# Band gap and effective electron mass for a set of crystals of space group Fm-3m

We calculated the band gap and effective electron mass of 16 crystals of space group Fm-3m with PBE in CP2K and give the results in the table. The crystal structures were relaxed beforehand with PBEsol, a different method from the one used for these values. Unlike the other columns, the mean atomic mass comes from the formula, not from the calculations. Compared with measurement, band gaps from PBE are usually too small.

<table>
<tr><th>crystal</th><th>band gap (eV)</th><th>electron mass (mₑ)</th><th>mean atomic mass (u)</th></tr>
<tr><td>Zr3SnO4F6</td><td>2.17</td><td>1.04</td><td>40.74</td></tr>
<tr><td>NaLi7F8</td><td>8.54</td><td>0.80</td><td>13.97</td></tr>
<tr><td>LaScAl2O6</td><td>1.76</td><td>0.70</td><td>33.38</td></tr>
<tr><td>Ca6ZrO8</td><td>4.01</td><td>0.69</td><td>30.65</td></tr>
<tr><td>KNa2TlF6</td><td>3.42</td><td>0.65</td><td>40.34</td></tr>
<tr><td>Na2ScAuF6</td><td>0.86</td><td>0.63</td><td>40.19</td></tr>
<tr><td>NaSr2BrO6</td><td>0.86</td><td>0.48</td><td>37.41</td></tr>
<tr><td>Ca6SnO8</td><td>3.25</td><td>0.41</td><td>32.48</td></tr>
<tr><td>Li2TaNbO6</td><td>2.06</td><td>0.41</td><td>38.37</td></tr>
<tr><td>Sr2HfSnO6</td><td>4.10</td><td>0.36</td><td>56.84</td></tr>
<tr><td>SrHf2PbO6</td><td>3.22</td><td>0.35</td><td>74.78</td></tr>
<tr><td>TiSnPb2O6</td><td>2.53</td><td>0.28</td><td>67.70</td></tr>
<tr><td>TaAlGe2O6</td><td>2.07</td><td>0.28</td><td>44.92</td></tr>
<tr><td>ZrTiGe2O6</td><td>1.70</td><td>0.28</td><td>38.03</td></tr>
<tr><td>ZrSnPb2O6</td><td>2.45</td><td>0.27</td><td>72.03</td></tr>
<tr><td>HfSnPb2O6</td><td>2.56</td><td>0.27</td><td>80.76</td></tr>
</table>

Crystals with a larger effective electron mass mostly have a lower mean atomic mass, though not in every case. Zr3SnO4F6 and Ca6SnO8 go the other way. Although the effective electron mass of Zr3SnO4F6 is larger (1.04 mₑ versus 0.41 mₑ), its mean atomic mass of 40.74 u is higher than the 32.48 u found for Ca6SnO8. Taking only the 4 crystals that contain fluorine, the mean effective electron mass comes to 0.78 mₑ, against 0.40 mₑ for the remaining ones.